The band gaps given below for 14 crystals of space group R-3m that contain sulfur were obtained from LDA calculations performed with Elk. The structures employed here were taken from earlier relaxations performed with PBEsol. The mean atomic mass is fixed by the chemical formula and is therefore not a result of the calculations.

<table>
<tr><th>crystal</th><th>mean atomic mass (u)</th><th>band gap (eV)</th></tr>
<tr><td>LiSbS2</td><td>48</td><td>0.9</td></tr>
<tr><td>RbLaS2</td><td>72</td><td>2.4</td></tr>
<tr><td>NaVS2</td><td>35</td><td>0.0</td></tr>
<tr><td>RbLuS2</td><td>81</td><td>2.0</td></tr>
<tr><td>Sn2SeS</td><td>87</td><td>0.0</td></tr>
<tr><td>RbScS2</td><td>49</td><td>1.5</td></tr>
<tr><td>Zn2SeS</td><td>60</td><td>0.0</td></tr>
<tr><td>AuBiS2</td><td>118</td><td>0.0</td></tr>
<tr><td>Cd2SeS</td><td>84</td><td>0.0</td></tr>
<tr><td>Mg2SeS</td><td>40</td><td>1.8</td></tr>
<tr><td>InAgS2</td><td>72</td><td>0.0</td></tr>
<tr><td>AgBiS2</td><td>95</td><td>0.3</td></tr>
<tr><td>Pb2SeS</td><td>131</td><td>0.2</td></tr>
<tr><td>RbYS2</td><td>60</td><td>2.1</td></tr>
</table>

Within this set, the band gap shows no systematic dependence on the mean atomic mass. The mean band gap is 2.0 eV for the 4 crystals that contain rubidium and 0.3 eV for those that do not. In the series RbScS2 1.5 eV, RbYS2 2.1 eV, RbLaS2 2.4 eV, only one element is replaced by the next heavier member of its group, and the band gap grows with every substitution.